### Maximum gap near the Fermi level and maximum atomic spin moment computed for point defects in crystals that contain cadmium

Calculations with LDA in GPAW give the maximum gap near the Fermi level and maximum atomic spin moment of the 6 point defects in crystals that contain cadmium shown in the table. Before the calculations, each structure was relaxed using r2SCAN.

\begin{tabular}{lrrrr}
\hline
crystal & crystal structure & defect & max. gap near the Fermi level (eV) & max. spin moment of an atom (μB) \\
\hline
In2CdSe4 & P-42m & Cd vacancy, cell of 27 atoms & 0.2 & 0.20 \\
Cr2CdSe4 & spinel & Cd vacancy, cell of 27 atoms & 0.3 & 2.74 \\
Mg2Cd3Se5 & I-4m2 & Bi-doped, cell of 50 atoms & 0.4 & 0.18 \\
CdSbS2Br & C2/m & 25\% Se & 1.1 & 0.30 \\
CdSb2O6 & P-31m & Sn-doped, cell of 27 atoms & 1.5 & 0.06 \\
Mg4CdS5 & R3m & Mg vacancy (site 2 of 4), cell of 29 atoms & 2.1 & 0.23 \\
\hline
\end{tabular}

No clear trend connects the maximum atomic spin moment with the maximum gap near the Fermi level for these crystals. The maximum gap near the Fermi level ranges from 0.2 eV for the Cd vacancy in In2CdSe4 to 2.1 eV for the Mg vacancy in Mg4CdS5. The mean maximum gap near the Fermi level is 0.3 eV over the 3 crystals that contain selenium and 1.6 eV over the rest.